Take 11 crystals that contain aluminium. Their mean nearest-neighbour distance, transverse speed of sound, bulk modulus and Poisson's ratio were worked out with SevenNet-0 in SevenNet, and that is what the table shows. Keep in mind that the calculations say nothing about whether each crystal can be made, and some of these exist only on paper.

```
crystal,structure,mean nearest-neighbour distance (Å),transverse speed of sound (km/s),bulk modulus (GPa),Poisson's ratio
Al3P2N,P3m1,2.128,3.809,104.9,0.3422
AlB4As4N,R3m,1.951,3.480,132.6,0.3096
AlGaCu2O4,Pnnm,1.898,3.222,163.1,0.3423
Zn2Al2O5,P6_3/mmc,1.939,3.421,167.3,0.3541
Al3GaH12,R-3m,1.727,3.779,26.0,0.1886
Al2AsP,P3m1,2.405,3.447,80.1,0.3059
AlIn3Sb2P2,Cm,2.581,1.855,46.4,0.3420
Al3Ga2As5,R3m,2.479,2.724,64.3,0.2921
ZrHfAl6,Cmcm,2.829,2.362,101.8,0.3706
Al6Ga2SbP7,Cm,2.387,3.212,78.3,0.3223
Al5Co2Rh3,C2/m,2.516,2.427,177.7,0.3892
```

Looking across the table, a higher bulk modulus tends to come with a higher Poisson's ratio. The tendency does not hold for every pair. Al2AsP has the higher bulk modulus (80.1 GPa against 46.4 GPa for AlIn3Sb2P2), yet its Poisson's ratio of 0.3059 is lower than that of AlIn3Sb2P2, at 0.3420. Al5Co2Rh3 comes out with the highest bulk modulus in the table, 177.7 GPa, while Al3GaH12 has the lowest, 26.0 GPa.